### Calculated mean nearest-neighbour distance and density for a set of crystals that contain palladium

The table below gives the mean nearest-neighbour distance and density of 10 crystals that contain palladium, all calculated with PBE in SIESTA.

| crystal | mean nearest-neighbour distance (Å) | density (g/cm³) |
|---|---|---|
| MgZn2Pd (Heusler) | 2.7059 | 7.12 |
| Rb2PdCl4 (P4/mmm) | 2.6314 | 3.06 |
| LaAl3Pd2 (P6/mmm) | 2.7620 | 6.32 |
| Ti2PdPtGe4 (Pm) | 2.6166 | 8.31 |
| CaPd2P2 (I4/mmm) | 2.5050 | 6.11 |
| Ti2TaPd3Si3 (Amm2) | 2.5216 | 8.29 |
| PdPtSi2 (Pmn2_1) | 2.4570 | 9.70 |
| CrPdO2 (C2/m) | 1.9920 | 6.96 |
| NiPdRh4S8 (F-43m) | 2.3106 | 5.73 |
| ZnPdO2 (Pmna) | 2.0356 | 6.72 |

In this table the density and the mean nearest-neighbour distance show no clear relation. Of the crystals in the table, PdPtSi2 has the highest density, 9.70 g/cm³, and Rb2PdCl4 the lowest density, 3.06 g/cm³.

PBE usually overestimates volumes slightly, and the densities are correspondingly slightly too low.